Table of mean nearest-neighbour distance and surface energy for films with (100) faces

Below are the mean nearest-neighbour distance and surface energy of 7 films with (100) faces. All values were calculated with PET-OMat-S in UPET 0.3.1.

<table>
<tr><th>crystal</th><th>crystal structure</th><th>film</th><th>mean nearest-neighbour distance (Å)</th><th>surface energy (J/m²)</th></tr>
<tr><td>HfO2(100)</td><td>P4_2/nmc</td><td>7.2 Å</td><td>2.0163</td><td>1.0</td></tr>
<tr><td>SrZnPF(100)</td><td>P4/nmm</td><td>6.1 Å</td><td>2.3930</td><td>0.7</td></tr>
<tr><td>Mg2InCuS4(100)</td><td>I-42m</td><td>14.0 Å</td><td>2.3982</td><td>1.0</td></tr>
<tr><td>LiZrSiP(100)</td><td>P4/nmm</td><td>3.5 Å</td><td>2.4140</td><td>1.4</td></tr>
<tr><td>ZrTiCoSi2(100)</td><td>I-4m2</td><td>5.6 Å</td><td>2.4578</td><td>1.9</td></tr>
<tr><td>Ni3Sb(100)</td><td>Pmmn</td><td>6.4 Å</td><td>2.5629</td><td>1.2</td></tr>
<tr><td>NbGeSb(100)</td><td>P4/nmm</td><td>7.4 Å</td><td>2.7391</td><td>1.4</td></tr>
</table>

As a tendency, crystals with a larger mean nearest-neighbour distance also showed a higher surface energy. One exception was Ni3Sb(100): its mean nearest-neighbour distance was larger than that of LiZrSiP(100) (2.5629 Å against 2.4140 Å), yet its surface energy was lower (1.2 J/m² against 1.4 J/m²).

Although SrZnPF(100) and LiZrSiP(100) were nearly equal in mean nearest-neighbour distance (2.3930 Å, 2.4140 Å), the surface energy was 0.7 J/m² for SrZnPF(100) and 1.4 J/m² for LiZrSiP(100). The smallest mean nearest-neighbour distance in the table belonged to HfO2(100) (2.0163 Å), the largest to NbGeSb(100) (2.7391 Å).